Calculated mean nearest-neighbour distance and work function for films with (100) faces

Listed below are mean nearest-neighbour distance and work function of 12 films with (100) faces. All values were calculated with PBEsol using VASP.

```
crystal          crystal structure                    film  mean nearest-neighbour distance (Å)  work function (eV)
AlSnBrN2(100)                    –  7 Å, Br at the surface                               2.0007               5.319
Ni4WMo(100)                   C2/m                   3.8 Å                               2.5535               5.195
PtGe2(100)                    Pnnm                  14.4 Å                               2.4696               4.849
CoW2B2(100)                   Immm                   9.5 Å                               2.0482               4.823
AlNi(100)                     C2/m                  21.4 Å                               2.4251               4.546
Ti2SiGe3(100)                   C2                   4.3 Å                               2.5500               4.474
W4Mo(100)                     C2/m                   6.4 Å                               2.6072               4.457
CuAgAu2Sn2(100)               Immm                   7.9 Å                               2.6714               4.441
PrAl3Cu(100)                  I4mm                   4.2 Å                               2.5586               4.051
InBi(100)                   P4/nmm                   9.8 Å                               3.1202               4.020
Sr2SnBiP2(100)                   –  9 Å, Bi at the surface                               2.6499               3.694
K2Au3(100)                    Immm                   9.7 Å                               2.9323               2.990
```

Broadly, work function falls as mean nearest-neighbour distance rises. Ni4WMo(100) and AlNi(100) go against this tendency. The mean nearest-neighbour distance of Ni4WMo(100) is 2.5535 Å and that of AlNi(100) is 2.4251 Å, but the work function of Ni4WMo(100), 5.195 eV, is larger than that of AlNi(100), 4.546 eV. Averaged over the 3 crystals that contain tungsten, the work function is 4.825 eV, against 4.265 eV for the rest.